Density, elastic constant C11 and elastic constant C44 for a set of crystals of space group R-3m that contain selenium

The table lists density, elastic constant C11 and elastic constant C44 for 6 crystals of space group R-3m that contain selenium. All values were calculated with LDA in SIESTA.

| crystal | density (g/cm³) | C11 (GPa) | C44 (GPa) |
|---|---|---|---|
| Bi2Te2Se | 7.93 | 85.5 | 33.93 |
| Bi4Te3Se3 | 7.97 | 91.3 | 37.60 |
| CdPbSe2 | 8.00 | 106.6 | 39.06 |
| CaPbSe2 | 6.34 | 97.4 | 49.20 |
| Sn2TeSe | 6.49 | 98.5 | 53.23 |
| Ge2SeS | 5.21 | 139.6 | 77.46 |

At 77.46 GPa, the elastic constant C44 of Ge2SeS is the highest in the table. The lowest is that of Bi2Te2Se, at 33.93 GPa. Where the elastic constant C11 is higher, the elastic constant C44 is usually higher as well. The trend is not followed by CdPbSe2 and CaPbSe2. The elastic constant C11 of CdPbSe2 is higher (106.6 GPa, against 97.4 GPa for CaPbSe2), while the elastic constant C44 of CdPbSe2, at 39.06 GPa, is lower than the 49.20 GPa of CaPbSe2. The mean elastic constant C44 is 41.59 GPa for the 3 crystals that contain tellurium and 55.24 GPa for all others.